**Volume per atom and electron mean free path at 300 K of crystals of three elements**

Table entries give the volume per atom and electron mean free path at 300 K for 11 crystals of three elements. These values come from r2SCAN calculations carried out in the unnamed code. Mean atomic masses are taken from the formula of each crystal.

```
crystal   structure  mean atomic mass (u)  volume per atom (Å³)  electron mean free path at 300 K (nm)
Zr4C3O         Cmmm                    52                  12.8                                    9.2
NiPdSi2      Pmc2_1                    55                  13.3                                   10.6
Al4CuRh5     P4/mmm                    69                  13.1                                   26.1
Ti2AlN     P6_3/mmc                    34                  13.1                                    8.2
Al2CuIr     Heusler                    77                  13.3                                    9.8
VMoSi4         C2/m                    43                  13.0                                   10.0
Y3ScO         Pm-3m                    66                  23.2                                    1.7
ZrHf3N4      I4/mmm                    85                  11.7                                    4.4
Ta2WMo      Heusler                   160                  16.7                                   12.1
TaSiAs       P4/nmm                    95                  16.1                                    8.1
NbMoSi        P-62m                    72                  15.4                                    5.2
```

The electron mean free path at 300 K ranges from 1.7 nm for Y3ScO to 26.1 nm for Al4CuRh5. There is no discernible relation between the electron mean free path at 300 K and the volume per atom in these data. Among the 3 entries that contain aluminium, the mean electron mean free path at 300 K is 14.7 nm. Among the other entries, it is 7.7 nm.